### Density and mean nearest-neighbour distance across crystals of space group Pccn that contain oxygen

For 9 crystals of space group Pccn that contain oxygen I calculated the density and mean nearest-neighbour distance with PBEsol, using VASP 6.6.1. The results are in the table below. The mean atomic mass column comes from the chemical formula alone.

```
crystal  mean atomic mass (u)  density (g/cm³)  mean nearest-neighbour distance (Å)
Y2O3                       45             5.20                                2.196
Bi2O3                      93             8.87                                2.129
Sb2O3                      58             5.98                                2.021
SnO2                       50             4.62                                1.955
As2O3                      40             4.24                                1.839
GeO2                       35             3.60                                1.731
P2O3                       22             2.49                                1.643
SiO2                       20             2.41                                1.616
CO2                        15             3.04                                1.365
```

On the whole, mean atomic mass rises with mean nearest-neighbour distance in this table, with some exceptions. One exception is Y2O3: its mean nearest-neighbour distance is larger than that of Sb2O3 (2.196 Å against 2.021 Å), yet its mean atomic mass is lower (45 u against 58 u). Of all entries, Y2O3 has the largest mean nearest-neighbour distance, at 2.196 Å, and CO2 has the smallest, at 1.365 Å.